Electron affinity, band gap and ionisation energy for a set of films that contain oxygen

The following table covers 8 films that contain oxygen. The electron affinity, band gap and ionisation energy given there were calculated in SIESTA with PBE. The structures were not relaxed in these calculations but had been relaxed with PBEsol before.

| crystal | crystal structure | film | electron affinity (eV) | band gap (eV) | ionisation energy (eV) |
|---|---|---|---|---|---|
| WSiO4(110) | I4_1md | 4.3 Å | 5.1 | 0.66 | 5.8 |
| TiO2(001) | I4_1/amd | 12.0 Å | 4.6 | 1.39 | 5.9 |
| Ga2SiGeO7(010) | Cm | 4.1 Å | 4.4 | 1.80 | 6.2 |
| MgGeO3(001) | C2/c | 7.6 Å | 4.5 | 1.87 | 6.4 |
| KAgSiO3(001) | C2/c | 7.5 Å | 2.6 | 2.39 | 5.0 |
| MgTi2GeO6(0001) | – | 9 Å, Ge at the surface | 3.6 | 2.48 | 6.1 |
| SiO2(110) | rutile | 8.9 Å | 4.2 | 3.51 | 7.7 |
| HfO2(100) | rutile | 4.8 Å | 3.0 | 4.48 | 7.5 |

The largest band gap belongs to HfO2(100) (4.48 eV), and the smallest band gap to WSiO4(110) (0.66 eV). The band gap and the electron affinity tend to move in opposite directions: crystals with a larger band gap mostly show a smaller electron affinity. This does not hold for SiO2(110) and KAgSiO3(001). The band gap of SiO2(110) is larger, at 3.51 eV against 2.39 eV, but its electron affinity is larger, at 4.2 eV against 2.6 eV.